### Table of distance to the site's neighbours, substitution energy and change in volume per atom for point defects in crystals that contain aluminium

Each of the 13 point defects in crystals that contain aluminium in the table was calculated with PET-MAD-S 1.6 in UPET, and the columns give the distance to the site's neighbours, substitution energy and change in volume per atom that came out.

| crystal | crystal structure | defect | mean distance to neighbours (Å) | substitution energy (eV) | change in volume (%) |
|---|---|---|---|---|---|
| AlIn5Sb4As2 | P3m1 | S-doped, cell of 48 atoms | 2.708 | -0.536 | -1.04 |
| TiTaAl2 | Pmmm | Mo-doped, cell of 32 atoms | 2.820 | 0.212 | -0.60 |
| MgAl3 | Cmmm | Zn-doped, cell of 32 atoms | 2.890 | 0.026 | -0.29 |
| Al4Ni3Pt | Cmmm | Zn-doped, cell of 32 atoms | 2.734 | 1.740 | -0.23 |
| GaAlP2 | Cm | Ge-doped, cell of 32 atoms | 2.355 | 1.056 | -0.06 |
| Al6Re | Cmcm | Ga-doped, cell of 28 atoms | 2.816 | 0.147 | -0.03 |
| TiAlRu2 | Heusler | Zn-doped, cell of 32 atoms | 2.626 | 1.793 | 0.06 |
| InAlSb2 | R3m | Sn-doped, cell of 28 atoms | 2.698 | 0.987 | 0.07 |
| AlAgSe2 | I2_12_12_1 | Hg-doped, −1.5% biaxial strain in the (100) plane, cell of 32 atoms | 2.711 | 0.750 | 0.62 |
| TiTaAl6 | Cmmm | Cd-doped, +1.5% biaxial strain in the (001) plane, cell of 32 atoms | 2.861 | 1.358 | 0.68 |
| NaAlO2 | R-3m | Ge-doped, cell of 64 atoms | 1.926 | 5.199 | 1.13 |
| AlRu | CsCl type | Sb-doped, cell of 32 atoms | 2.773 | 1.643 | 2.34 |
| Al3Sb2P | Imm2 | Sn-doped, cell of 30 atoms | 2.628 | 2.174 | 2.54 |

The substitution energy and the change in volume per atom broadly move together here. Where the substitution energy is higher, the change in volume per atom is mostly larger too. An example that breaks the trend is Zn-doped Al4Ni3Pt, which has a higher substitution energy than Hg-doped AlAgSe2 (1.740 eV and 0.750 eV) but a change in volume per atom that is smaller (-0.23 % and 0.62 %). The highest substitution energy belongs to Ge-doped NaAlO2 (5.199 eV), the lowest substitution energy to S-doped AlIn5Sb4As2 (-0.536 eV).